### Films that contain zinc: ionisation energy and band gap

This screening covers 11 films that contain zinc. For each crystal, the ionisation energy and band gap were computed at the PBEsol level using VASP 6.6.1.

```
crystal,crystal structure,film,ionisation energy (eV),band gap (eV)
LiZnSnAs2(11-20),–,"8 Å, Zn at the surface",4.630,0.19
ZnHg2Te2S(010),Imm2,8.8 Å,4.866,0.49
ZnCd3Ge4N8(010),–,"14 Å, Zn at the surface",6.153,1.06
Mg2ZnCdO4(110),P4mm,8.8 Å,4.848,1.23
ZnTe(11-20),wurtzite,10.7 Å,5.280,1.95
MgZnO2(11-20),R3m,4.8 Å,5.561,2.03
MgZnCd2S4(11-20),P3m1,8.0 Å,6.152,2.23
ScZnGaO4(11-20),R3m,4.9 Å,5.830,2.51
ZnBeO2(110),I-42d,7.5 Å,6.309,2.68
Mg2ZnCdS4(11-20),R-3m,3.7 Å,6.364,2.74
BaZnF4(110),Cmc2_1,12.1 Å,6.086,4.49
```

The ionisation energy generally increases with the band gap. This holds for most, though not necessarily all, of the crystals. Compare MgZnO2(11-20) with ZnCd3Ge4N8(010). The band gap is 2.03 eV for MgZnO2(11-20) and 1.06 eV for ZnCd3Ge4N8(010). The ionisation energy, however, is 5.561 eV for MgZnO2(11-20) and 6.153 eV for ZnCd3Ge4N8(010), so that of MgZnO2(11-20) is lower. The tendency also fails for BaZnF4(110) compared with ZnBeO2(110). The band gap is 4.49 eV for BaZnF4(110) and 2.68 eV for ZnBeO2(110), so BaZnF4(110) has the larger band gap. The ionisation energy is 6.086 eV for BaZnF4(110) and 6.309 eV for ZnBeO2(110), so that of BaZnF4(110) is lower. Of all crystals listed, Mg2ZnCdS4(11-20) has the highest ionisation energy (6.364 eV). LiZnSnAs2(11-20) has the lowest ionisation energy (4.630 eV).